We report here the surface energy and mean nearest-neighbour distance of 15 films that contain tungsten. Each value comes from an EAM calculation run in LAMMPS.

```
crystal       crystal structure    film  surface energy (J/m²)  mean nearest-neighbour distance (Å)
Ta2W(010)                  Fmmm  11.5 Å                   2.16                               2.7745
Ag2W3(010)                 Fmmm   6.7 Å                   1.77                               2.7526
TaW(010)                   P2/m   6.8 Å                   2.26                               2.7510
TaW2(010)                  Fmmm   9.2 Å                   2.35                               2.7426
TiW5(010)                  Cmmm  20.2 Å                   2.68                               2.7374
AgW4(010)                  Fmmm   6.7 Å                   2.14                               2.7307
W2Mo(001)                  Fmmm  13.5 Å                   2.68                               2.7242
WMo(100)                   Cmmm   9.5 Å                   2.77                               2.7234
Ta2W2Mo(010)                 Cm   6.7 Å                   2.29                               2.7216
TiW2(100)                  Fmmm   4.8 Å                   2.46                               2.7131
WMo2(010)                  C2/m   8.9 Å                   2.32                               2.7075
W2Mo5(0001)                R-3m  19.0 Å                   2.73                               2.6968
W3Mo2(100)                 C2/m   6.5 Å                   3.01                               2.6703
FeW3(110)                 Fm-3m   6.5 Å                   2.47                               2.6365
WMo3(0001)                 R-3m   3.6 Å                   2.86                               2.5859
```

There is a general tendency for the mean nearest-neighbour distance to be smaller in crystals whose surface energy is higher. Against this trend, TiW5(010) has a higher surface energy than WMo2(010) (2.68 J/m² versus 2.32 J/m²), and still the mean nearest-neighbour distance of TiW5(010) is larger: 2.7374 Å against 2.7075 Å. Among these crystals, W3Mo2(100) has the highest surface energy (3.01 J/m²), while Ag2W3(010) has the lowest (1.77 J/m²). Averaged over the 7 crystals that contain molybdenum, the surface energy is 2.67 J/m². For the remaining crystals the average is 2.29 J/m².